**Electron–phonon coupling constant and density of crystals that contain niobium**

The following values of the electron–phonon coupling constant and density refer to 14 crystals that contain niobium and were obtained from r2SCAN calculations performed with the unnamed code.

| crystal | electron–phonon coupling λ | density (g/cm³) |
|---|---|---|
| TiNbSi4 (Amm2) | 0.463 | 4.8 |
| Ti3Nb3Si4 (Amm2) | 0.242 | 5.7 |
| NbAl5Co4 (P4/mmm) | 0.120 | 6.3 |
| Nb4Al3 (P6/mmm) | 0.832 | 6.4 |
| BaNbO3 (cubic perovskite) | 0.217 | 6.7 |
| NbAl5Rh4 (P4/mmm) | 0.196 | 7.6 |
| Nb4CN2 (I-4m2) | 0.836 | 8.0 |
| NbGe (P2_13) | 0.395 | 8.1 |
| NbW2Si6 (C222) | 0.287 | 8.5 |
| HfNbV2N4 (P3m1) | 0.232 | 9.1 |
| TaNb2 (cubic Laves) | 0.419 | 11.0 |
| NbRh3 (Cu3Au type) | 0.257 | 11.5 |
| Ta2NbCN2 (Pm) | 0.357 | 11.7 |
| NbIr3 (P6_3/mmc) | 0.229 | 18.8 |

The electron–phonon coupling constant ranges from 0.120 for NbAl5Co4 to 0.836 for Nb4CN2. The values of the electron–phonon coupling constant and of the density appear largely unrelated in the present selection. For HfNbV2N4 and NbIr3 the electron–phonon coupling constant is nearly identical (0.232 and 0.229), while the density differs noticeably (9.1 g/cm³ and 18.8 g/cm³).